**Computed volume per atom, entropy at 298 K and transverse speed of sound for crystals that contain osmium**

The table below lists the calculated volume per atom, entropy at 298 K and transverse speed of sound of 18 crystals that contain osmium. All values were obtained with PET-OMAD-S in UPET 0.3.1.

| crystal | volume per atom (Å³) | entropy at 298 K (J/(K·mol of atoms)) | transverse speed of sound (km/s) |
|---|---|---|---|
| OsP4 (P2_1/c) | 15.3 | 20.0 | 3.8 |
| OsS2 (Pa-3) | 14.6 | 21.3 | 3.6 |
| Al8Ru3Os (Immm) | 13.7 | 22.9 | 3.9 |
| Al4RuOs (Cmmm) | 13.7 | 23.2 | 3.7 |
| Al2CoOs (P4/mmm) | 12.5 | 24.4 | 3.4 |
| Al4Ni3Os (Im-3m) | 12.2 | 25.6 | 3.3 |
| Al4Ru3Os (Im-3m) | 13.2 | 25.9 | 3.3 |
| RuOsSi2 (P4/mmm) | 12.5 | 26.0 | 3.3 |
| Al4NiOs3 (Im-3m) | 13.1 | 26.2 | 3.1 |
| OsSi (CsCl type) | 12.6 | 26.8 | 3.1 |
| AlOs (CsCl type) | 13.4 | 27.5 | 2.9 |
| YOs2Si2 (I4/mmm) | 16.4 | 28.6 | 2.7 |
| OsAs2 (Pnnm) | 16.9 | 29.5 | 3.1 |
| ZrTi2Os3 (P-3m1) | 15.3 | 30.6 | 2.8 |
| LuOs2Si2 (I4/mmm) | 16.1 | 31.6 | 2.3 |
| ZrOs (CsCl type) | 17.1 | 33.2 | 2.6 |
| ScOs2 (P6_3/mmc) | 16.3 | 34.9 | 2.1 |
| HfOs (CsCl type) | 16.8 | 36.2 | 2.4 |

The highest transverse speed of sound in the table belongs to Al8Ru3Os (3.9 km/s), and the lowest belongs to ScOs2 (2.1 km/s). Crystals with a higher transverse speed of sound tend to have a lower entropy at 298 K.

An exception is OsAs2: its transverse speed of sound is higher than that of AlOs (3.1 km/s against 2.9 km/s), yet its entropy at 298 K is higher (29.5 J/(K·mol of atoms) against 27.5 J/(K·mol of atoms)). Of the entries, 4 crystals contain ruthenium, and their mean transverse speed of sound is 3.5 km/s, whereas the remaining crystals average 2.9 km/s.